Computed maximum zone-centre phonon frequency without LO shift and Fermi velocity of crystals that contain tungsten

For 9 crystals that contain tungsten, the table gives the maximum zone-centre phonon frequency without LO shift and Fermi velocity that the unnamed code yields at the PBEsol level.

```
crystal  structure  max. phonon at Γ, no LO shift (cm⁻¹)  mean Fermi velocity (×10⁵ m/s)
TiWGe          R3m                                   283                           2.985
ZrWSi         P3m1                                   427                           4.044
TaNbW2        P2/m                                   248                           5.952
HfWN2         P3m1                                   680                           2.315
Al3W        I4/mmm                                   373                           3.781
NbW2          Fmmm                                   225                           8.313
PdPtW         Imm2                                   217                           5.124
AlRhRuW       P4mm                                   335                           5.307
TaVW2       P4/mmm                                   268                           5.932
```

A higher Fermi velocity tends to go with a lower maximum zone-centre phonon frequency without LO shift in this set. ZrWSi and TiWGe run against this tendency: ZrWSi has the higher Fermi velocity of the two (4.044 ×10⁵ m/s against 2.985 ×10⁵ m/s), yet its maximum zone-centre phonon frequency without LO shift, 427 cm⁻¹, is higher than that of TiWGe, 283 cm⁻¹.